### Survey of distance to the site's neighbours and gap between filled and empty levels across point defects in crystals that contain cadmium

Below are 10 point defects in crystals that contain cadmium. For each, the distance to the site's neighbours and gap between filled and empty levels were calculated with HSE06, using the unnamed code.

\begin{tabular}{lrrrr}
\hline
crystal & crystal structure & defect & mean distance to neighbours (Å) & gap between filled and empty levels (eV) \\
\hline
CdSiP2 & I-42d & Au-doped, cell of 40 atoms & 2.4581 & 0.00 \\
CdSnP2 & I-42d & Ag-doped, cell of 32 atoms & 2.5040 & 0.00 \\
CdSe & rock salt & I-doped, cell of 32 atoms & 3.0311 & 0.00 \\
In4CdP4S & R3m & Ge-doped, cell of 40 atoms & 2.4424 & 0.00 \\
BeCdGe2P4 & I-4 & Cu-doped, cell of 40 atoms & 2.2841 & 0.00 \\
MgCd2Hg2Te5 & I-4m2 & Bi-doped, cell of 30 atoms & 2.8339 & 0.00 \\
CdS & zinc blende & Ir-doped, cell of 32 atoms & 2.3916 & 1.26 \\
CdSnO3 & Pnma & 4.17\% Se & 2.4529 & 1.65 \\
CdAg2SiS4 & Pmn2\_1 & Ge-doped, cell of 32 atoms & 2.2246 & 2.11 \\
CdCu2SiS4 & Pmn2\_1 & Ge-doped, cell of 32 atoms & 2.2299 & 2.16 \\
\hline
\end{tabular}

- Of all entries, I-doped CdSe has the largest distance to the site's neighbours (3.0311 Å). At the other end stands Ge-doped CdAg2SiS4, with 2.2246 Å.
- On the whole, the distance to the site's neighbours is smaller where the gap between filled and empty levels is larger. This is a tendency, not a law.
- Not every pair follows this. CdSnO3 with 4.17% Se has a gap between filled and empty levels of 1.65 eV, and Cu-doped BeCdGe2P4 one of 0.00 eV. The distance to the site's neighbours of CdSnO3 with 4.17% Se is larger, however, at 2.4529 Å compared with 2.2841 Å.
- The mean distance to the site's neighbours is 2.3221 Å among the 4 crystals that contain sulfur. It is 2.5940 Å among all other entries.